Listed below are 15 crystals of space group C2 that contain bismuth with their formation energy, band gap and mean nearest-neighbour distance, as obtained from PBE calculations in VASP.

| crystal | formation energy (eV/atom) | band gap (eV) | mean nearest-neighbour distance (Å) |
|---|---|---|---|
| V3Al3Bi2Sb | 0.1242 | 0.00 | 2.783 |
| V3Al3BiSb2 | 0.0225 | 0.00 | 2.762 |
| CuAuSn4Bi4 | 0.0219 | 0.00 | 2.890 |
| Au10SnBi | −0.0041 | 0.00 | 2.909 |
| Mg10AlBi | −0.0088 | 0.00 | 3.110 |
| Mg10GeBi | −0.0282 | 0.00 | 3.089 |
| Mg10GaBi | −0.0378 | 0.00 | 3.110 |
| Cd4Bi6ICl | −0.1647 | 0.25 | 2.858 |
| BiSbS3 | −0.2283 | 1.28 | 2.541 |
| RbNaBi2O4 | −1.3381 | 2.11 | 2.231 |
| RbLiBi2O4 | −1.3644 | 2.25 | 2.176 |
| RbKBi2O4 | −1.3708 | 2.03 | 2.287 |
| Na2BiSbO4 | −1.4504 | 1.20 | 2.143 |
| TiMoBi2O8 | −1.9715 | 1.82 | 1.929 |
| B3BiO6 | −2.1687 | 3.94 | 1.458 |

A higher formation energy mostly goes with a smaller band gap in this set. Against the trend, RbNaBi2O4, although its formation energy (−1.3381 eV/atom) is higher than that of Na2BiSbO4 (−1.4504 eV/atom), has a band gap of 2.11 eV, which is larger than the 1.20 eV of Na2BiSbO4.